Volume per atom and density computed for crystals that contain titanium

18 crystals that contain titanium were calculated with PET-MAD-S 1.6 in UPET. The table gives their volume per atom and density. The mean atomic mass is derived from the composition alone, not from the calculations.

<table>
<tr><th>crystal</th><th>structure</th><th>mean atomic mass (u)</th><th>volume per atom (Å³)</th><th>density (g/cm³)</th></tr>
<tr><td>TiC</td><td>P3m1</td><td>30</td><td>11.32</td><td>4.392</td></tr>
<tr><td>ZrTiO4</td><td>I4_1/amd</td><td>34</td><td>12.30</td><td>4.570</td></tr>
<tr><td>Ti8CN3</td><td>C222</td><td>36</td><td>12.75</td><td>4.741</td></tr>
<tr><td>TiNbCN</td><td>P3m1</td><td>42</td><td>10.79</td><td>6.418</td></tr>
<tr><td>Ti2Si3Ge</td><td>C222_1</td><td>42</td><td>14.33</td><td>4.880</td></tr>
<tr><td>TiNbV2Si4</td><td>Pmm2</td><td>44</td><td>14.21</td><td>5.186</td></tr>
<tr><td>Ti3TaSi8</td><td>Cm</td><td>46</td><td>14.21</td><td>5.347</td></tr>
<tr><td>TiNb2N3</td><td>I4/mmm</td><td>46</td><td>10.39</td><td>7.347</td></tr>
<tr><td>ZrTiNb4Si12</td><td>P2</td><td>47</td><td>14.69</td><td>5.323</td></tr>
<tr><td>Ba4Ti5PbO15</td><td>P4/mmm</td><td>49</td><td>12.61</td><td>6.508</td></tr>
<tr><td>TiTaNbSi6</td><td>P2</td><td>54</td><td>14.20</td><td>6.369</td></tr>
<tr><td>HfTiSi2</td><td>P2_1/m</td><td>71</td><td>15.92</td><td>7.367</td></tr>
<tr><td>TiZn2Pd</td><td>Heusler</td><td>71</td><td>14.30</td><td>8.274</td></tr>
<tr><td>TiRh</td><td>P4/mmm</td><td>75</td><td>14.83</td><td>8.439</td></tr>
<tr><td>Hf3TiC4</td><td>Cmmm</td><td>79</td><td>11.97</td><td>10.953</td></tr>
<tr><td>HfTiAg</td><td>I4mm</td><td>111</td><td>18.84</td><td>9.821</td></tr>
<tr><td>TiTa</td><td>P4/mmm</td><td>114</td><td>17.67</td><td>10.749</td></tr>
<tr><td>TiW</td><td>P2_1/m</td><td>116</td><td>16.22</td><td>11.862</td></tr>
</table>

- Where the mean atomic mass is higher, the volume per atom is usually larger too.
- Hf3TiC4 and Ti2Si3Ge go against this: Hf3TiC4 has the higher mean atomic mass (79 u against 42 u), yet its volume per atom is smaller, 11.97 Å³ against 14.33 Å³.
- Mean volume per atom: 11.31 Å³ for the 3 entries that contain nitrogen, 14.51 Å³ for the rest.
- The volume per atom is largest for HfTiAg at 18.84 Å³ and smallest for TiNb2N3 at 10.39 Å³.